**Values of density of states near the Fermi level, energy above the bulk, band gap and mean nearest-neighbour distance in sheets that contain sulfur**

Here are 7 sheets that contain sulfur with their density of states near the Fermi level, energy above the bulk, band gap and mean nearest-neighbour distance. The values were calculated with r2SCAN+rVV10, using the unnamed code.

\begin{tabular}{lrrrrr}
\hline
crystal & form & DOS within 0.2 eV of the Fermi level (states/eV per atom) & energy above the bulk (J/m²) & band gap (eV) & mean nearest-neighbour distance (Å) \\
\hline
TiPdMoS6 & 2 layers & 0.201 & 0.45 & 0.0 & 2.3791 \\
FeS & single layer & 0.434 & 0.40 & 0.0 & 2.1473 \\
TaWS4 & 3 layers & 0.351 & 0.40 & 0.0 & 2.4215 \\
TaWMoS6 & single layer & 0.284 & 0.39 & 0.0 & 2.4114 \\
ReWTeS3 & 3 layers & 0.391 & 0.39 & 0.0 & 2.4348 \\
ScNb2InSe4S4 & single layer & 0.133 & 0.32 & 0.0 & 2.4960 \\
TaSn2SeS5 & single layer & 0.204 & 0.26 & 0.0 & 2.4878 \\
\hline
\end{tabular}

The mean nearest-neighbour distance and the energy above the bulk mostly move in opposite directions here, with a larger mean nearest-neighbour distance usually meaning a lower energy above the bulk. The tendency does not hold for TiPdMoS6 and FeS. Although TiPdMoS6 has a larger mean nearest-neighbour distance (2.3791 Å against 2.1473 Å), its energy above the bulk (0.45 J/m²) is higher than that of FeS (0.40 J/m²). The mean nearest-neighbour distance is largest for ScNb2InSe4S4 (2.4960 Å) and smallest for FeS (2.1473 Å).